# Density of states near the Fermi level and Fermi velocity of crystals that contain calcium

The table below lists the density of states near the Fermi level and Fermi velocity of 13 crystals that contain calcium, all calculated with r2SCAN in GPAW.

| crystal | structure | DOS within 0.2 eV of the Fermi level (states/eV per atom) | mean Fermi velocity (×10⁵ m/s) |
|---|---|---|---|
| CaCd | CsCl type | 0.595 | 7.954 |
| CaMg2Pb | P4/mmm | 0.526 | 7.112 |
| Ca2LiIn | Heusler | 0.472 | 3.755 |
| CaGe2 | I4/mmm | 0.446 | 5.948 |
| CaN2 | I4/mmm | 0.438 | 5.515 |
| CaGa2 | P6/mmm | 0.434 | 5.983 |
| Ca2GeSn | Amm2 | 0.422 | 4.135 |
| CaAg3 | I4/mmm | 0.375 | 9.179 |
| CaSi | Cmcm | 0.372 | 3.584 |
| CaCdAu2 | Heusler | 0.366 | 9.611 |
| CaAlSi | P-6m2 | 0.324 | 6.793 |
| CaCuO2 | P4/mmm | 0.173 | 6.802 |
| CaSi2 | CdI2 type | 0.156 | 6.509 |

We looked for a link between the density of states near the Fermi level and the Fermi velocity, but in this table there is no clear one. On average, the density of states near the Fermi level is 0.284 states/eV per atom for the 3 crystals that contain silicon and 0.425 states/eV per atom for the rest.